The table lists the effective hole mass and minimum direct gap of 16 crystals of space group P3m1, calculated with LAK in VASP 6.6.1. All structures used here had previously been relaxed with PBE. The mean atomic mass in the table is not a result of the calculations but follows directly from the chemical formula.

```
crystal	mean atomic mass (u)	hole mass (mₑ)	minimum direct gap (eV)
LaScO3	46.4	1.94	4.2
LaLuY2O6	58.8	1.41	4.8
LaScAl2O6	33.4	1.38	3.8
Al5GaIn2N8	34.1	0.85	1.6
ScAl3B2N6	19.3	0.79	3.6
Zn2Pb2TeS3	96.1	0.70	1.8
Si5PbC6	35.0	0.64	1.3
Si5SnC6	27.6	0.62	3.2
Si3Sn2C5	38.2	0.54	2.5
YScAlN3	33.8	0.46	2.2
LiYTeSe	75.6	0.42	2.4
LiYTeO	59.9	0.40	1.0
AlGaInP3	50.7	0.31	1.8
InAgPCl	72.3	0.30	1.5
Ga4In2As3P3	68.9	0.23	0.4
Al2GaSb2As	73.7	0.16	0.7
```

On the whole, the effective hole mass and the minimum direct gap rise together: where the effective hole mass is larger, the minimum direct gap is mostly larger too. The trend does not hold everywhere. Compared with Si3Sn2C5, Al5GaIn2N8 has a larger effective hole mass (0.85 mₑ against 0.54 mₑ), but its minimum direct gap is smaller (1.6 eV against 2.5 eV).

Likewise, the minimum direct gap of Si5PbC6 is smaller than that of LiYTeSe (1.3 eV and 2.4 eV), even though Si5PbC6 has a larger effective hole mass (0.64 mₑ and 0.42 mₑ). Among these crystals, the minimum direct gap is largest for LaLuY2O6 and smallest for Ga4In2As3P3, at 4.8 eV and 0.4 eV respectively. The 3 crystals that contain lanthanum have a mean minimum direct gap of 4.3 eV, compared with 1.8 eV for the others.